Calculations with RPBE in SIESTA gave the densities of states near the Fermi level of 19 crystals that contain hafnium, which are listed in the table. The crystal structures had been relaxed with PBE before these calculations. No calculation was needed for the mean atomic mass, which followed from the formula.

| crystal | structure | DOS within 0.2 eV of the Fermi level (states/eV per atom) | mean atomic mass (u) |
|---|---|---|---|
| Hf2CrN3 | P-3m1 | 0.32 | 75 |
| HfPtSi2 | Pmn2_1 | 0.30 | 107 |
| HfC | rock salt | 0.14 | 95 |
| Zr3Hf2C5 | R-3m | 0.15 | 69 |
| Hf2Ti3N5 | R-3m | 0.39 | 57 |
| ZrHf4C2N3 | Imm2 | 0.24 | 87 |
| HfNi2Sb | P6_3/mmc | 0.68 | 104 |
| HfTaV2Si4 | Pmmm | 0.60 | 72 |
| HfSi | Pnma | 0.23 | 103 |
| HfTiSi4 | F222 | 0.34 | 56 |
| HfTi2TaSi4 | Pmmm | 0.57 | 71 |
| HfTiSi2 | Pmc2_1 | 0.28 | 71 |
| HfTiSi4 | Amm2 | 0.24 | 56 |
| HfNi3 | P6_3/mmc | 0.25 | 89 |
| HfCoNiSi2 | I-4m2 | 0.65 | 70 |
| Hf3Ti2N5 | R-3m | 0.39 | 70 |
| Ba2HfNbO6 | P4/mmm | 0.24 | 64 |
| HfN | rock salt | 0.31 | 96 |
| Hf2TaNbC4 | P4/mmm | 0.28 | 85 |

The highest density of states near the Fermi level in the table belonged to HfNi2Sb (0.68 states/eV per atom), the lowest to HfC (0.14 states/eV per atom). Across these crystals, the mean atomic mass and the density of states near the Fermi level varied without any clear relation to each other.